We run the unnamed code with HSEsol on 7 aluminium-doped crystals and report their calculated density of states near the Fermi level and distance to the site's neighbours in the table.

```
crystal      crystal structure                      defect  DOS within 0.4 eV of the Fermi level (states/eV per atom)  mean distance to neighbours (Å)
YB4                     P4/mbm  Al-doped, cell of 40 atoms                                                      0.103                             1.94
Ba3Zn2Au2P4              P-3m1  Al-doped, cell of 44 atoms                                                      0.174                             2.47
InNi                 CsCl type  Al-doped, cell of 32 atoms                                                      0.309                             2.54
In2Pt             antifluorite  Al-doped, cell of 24 atoms                                                      0.320                             2.84
Zr5Si3                P6_3/mcm  Al-doped, cell of 48 atoms                                                      0.362                             2.93
Ti5Sn3                P6_3/mcm  Al-doped, cell of 32 atoms                                                      0.489                             2.81
Rh                         fcc  Al-doped, cell of 27 atoms                                                      0.857                             2.62
```

The table places Al-doped Zr5Si3 at the top in distance to the site's neighbours, with 2.93 Å, and Al-doped YB4 at the bottom, with 1.94 Å. Crystals with a higher density of states near the Fermi level mostly have a larger distance to the site's neighbours as well. Al-doped Rh and Al-doped In2Pt run against this tendency: Al-doped Rh has the higher density of states near the Fermi level of the two (0.857 states/eV per atom against 0.320 states/eV per atom), yet its distance to the site's neighbours, 2.62 Å, is smaller than that of Al-doped In2Pt, 2.84 Å.